The following table collects calculated change in volume per atom, maximum gap near the Fermi level and distance to the site's neighbours for 10 point defects in crystals that contain nitrogen. We obtain them with PBEsol in VASP.

| crystal | crystal structure | defect | change in volume (%) | max. gap near the Fermi level (eV) | mean distance to neighbours (Å) |
|---|---|---|---|---|---|
| Al3InN4 | Pm | 25% C | 2.675 | 0.89 | 2.048 |
| Sc3In2N5 | R-3m | 20% S | 10.394 | 0.28 | 2.634 |
| CaLi4N2 | I4_1/amd | 12.5% Mg | 4.661 | 0.32 | 1.949 |
| Ba2H3NO6 | P-62m | Sr-doped, cell of 24 atoms | -3.583 | 2.48 | 2.795 |
| ZnSiN2 | R-3m | Al-doped, cell of 28 atoms | 0.391 | 2.18 | 2.114 |
| Mg3BN3 | P6_3/mmc | Fe-doped, cell of 42 atoms | -0.583 | 1.20 | 2.060 |
| YSc2InN4 | P2/m | 6.25% O | -0.237 | 0.86 | 2.356 |
| Al2InN3 | P3m1 | O-doped, cell of 36 atoms | -0.151 | 0.51 | 2.085 |
| Sc2InN3 | I4/mmm | Ca-doped, cell of 30 atoms | 1.622 | 0.67 | 2.381 |
| Sc4AlN5 | I4/m | S-doped, cell of 30 atoms | 3.486 | 0.21 | 2.404 |

- The maximum gap near the Fermi level and the change in volume per atom tend to move in opposite directions: a larger maximum gap near the Fermi level usually comes with a smaller change in volume per atom.
- The tendency does not hold for Al3InN4 with 25% C and O-doped Al2InN3. Although Al3InN4 with 25% C has a larger maximum gap near the Fermi level (0.89 eV against 0.51 eV), its change in volume per atom is larger than that of O-doped Al2InN3 (2.675 % against -0.151 %).
- The smallest maximum gap near the Fermi level belongs to S-doped Sc4AlN5 (0.21 eV), the largest maximum gap near the Fermi level to Sr-doped Ba2H3NO6 (2.48 eV).
- The 4 crystals that contain scandium have a mean maximum gap near the Fermi level of 0.51 eV, the others a mean of 1.26 eV.